In the following table, 13 bismuth-doped crystals are compared by their substitution energy, change in volume per atom and distance to the site's neighbours. These values come from calculations with SevenNet-0+D3(BJ) in SevenNet 0.13.0.

| crystal | crystal structure | defect | substitution energy (eV) | change in volume (%) | mean distance to neighbours (Å) |
|---|---|---|---|---|---|
| ZnS | P6_3mc | Bi-doped, cell of 32 atoms | 3.345 | 2.82 | 2.56 |
| Si2GeN4 | Cc | Bi-doped, cell of 28 atoms | 3.560 | 4.46 | 2.13 |
| Mg7ZnS8 | Cmmm | Bi-doped, cell of 48 atoms | 3.346 | 2.16 | 2.74 |
| ZrHfS4 | C2/m | Bi-doped, cell of 36 atoms | 4.276 | 1.61 | 2.73 |
| GaInTeSe | R3m | Bi-doped, +1% biaxial strain in the (0001) plane, cell of 28 atoms | 1.040 | 1.69 | 2.77 |
| In4TeSe2S | P3m1 | Bi-doped, cell of 32 atoms | 1.049 | -0.03 | 2.91 |
| TiSnSe4 | P3m1 | Bi-doped, cell of 24 atoms | 0.864 | 1.07 | 2.82 |
| SnSiO4 | Cmmm | Bi-doped, cell of 24 atoms | 5.571 | 8.83 | 2.19 |
| Cd2SeS | Pm | Bi-doped, cell of 32 atoms | 1.748 | 1.52 | 2.78 |
| ZnCd5Se6 | R3 | Bi-doped, cell of 24 atoms | 0.977 | 1.78 | 2.83 |
| WMoTeS3 | P3m1 | Bi-doped, cell of 36 atoms | 2.734 | 3.23 | 2.90 |
| GaIn3TeSe3 | P3m1 | Bi-doped, cell of 32 atoms | 1.721 | 2.05 | 2.89 |
| Sn2SeS3 | Pmc2_1 | Bi-doped, cell of 24 atoms | 0.998 | 1.94 | 3.00 |

Of the crystals in the table, Bi-doped SnSiO4 has the highest substitution energy, at 5.571 eV, and Bi-doped TiSnSe4 has the lowest substitution energy, at 0.864 eV. Crystals with a larger distance to the site's neighbours mostly have a lower substitution energy, although this is a tendency and not a strict rule. Bi-doped In4TeSe2S departs from this tendency: its distance to the site's neighbours is larger than that of Bi-doped TiSnSe4 (2.91 Å against 2.82 Å), yet its substitution energy is higher (1.049 eV against 0.864 eV). With 2.74 Å and 2.77 Å, Bi-doped Mg7ZnS8 and Bi-doped GaInTeSe are very close in distance to the site's neighbours. Their substitution energy, however, is 3.346 eV for Bi-doped Mg7ZnS8 and 1.040 eV for Bi-doped GaInTeSe. Taking only the 7 crystals that contain selenium, the mean substitution energy comes out as 1.200 eV, compared with 3.805 eV for the remaining ones. All defects considered here are neutral. Their energies refer to atoms exchanged with the pure elements.